# Computed Poisson's ratio, transverse speed of sound, mean nearest-neighbour distance and shear modulus, crystals of space group Cm

Included here are 8 crystals of space group Cm, each with its Poisson's ratio, transverse speed of sound, mean nearest-neighbour distance and shear modulus. The calculations were carried out in UPET 0.3.1 at the PET-OMAD-S+D3(BJ) level. These calculations do not show whether all of these crystals can be made, and some of them exist only on paper.

| crystal | Poisson's ratio | transverse speed of sound (km/s) | mean nearest-neighbour distance (Å) | shear modulus (GPa) |
|---|---|---|---|---|
| Al3GaB2N6 | 0.2530 | 5.9 | 1.70 | 141.04 |
| Ge3C5 | 0.2058 | 5.2 | 1.76 | 151.81 |
| AlInBN3 | 0.3076 | 4.2 | 1.73 | 94.30 |
| AlGaInN3 | 0.2984 | 3.7 | 1.93 | 81.04 |
| YAl2In2N5 | 0.3473 | 3.1 | 1.97 | 51.66 |
| AlGaInP3 | 0.3011 | 3.1 | 2.37 | 37.20 |
| AlGaInAs3 | 0.2988 | 2.5 | 2.46 | 30.73 |
| AlGaInSb3 | 0.3011 | 2.1 | 2.65 | 23.83 |

As a rule, though not without exception, a higher transverse speed of sound is accompanied by a higher shear modulus in this set. Al3GaB2N6 and Ge3C5 go against this tendency. The transverse speed of sound of Al3GaB2N6 is higher (5.9 km/s compared with 5.2 km/s), but its shear modulus, at 141.04 GPa, is lower than the 151.81 GPa of Ge3C5. The highest shear modulus in the table belongs to Ge3C5 (151.81 GPa), and the lowest to AlGaInSb3 (23.83 GPa). The series AlGaInN3 81.04 GPa, AlGaInP3 37.20 GPa, AlGaInAs3 30.73 GPa, AlGaInSb3 23.83 GPa replaces one element by the next member of its group each time, and the shear modulus decreases throughout.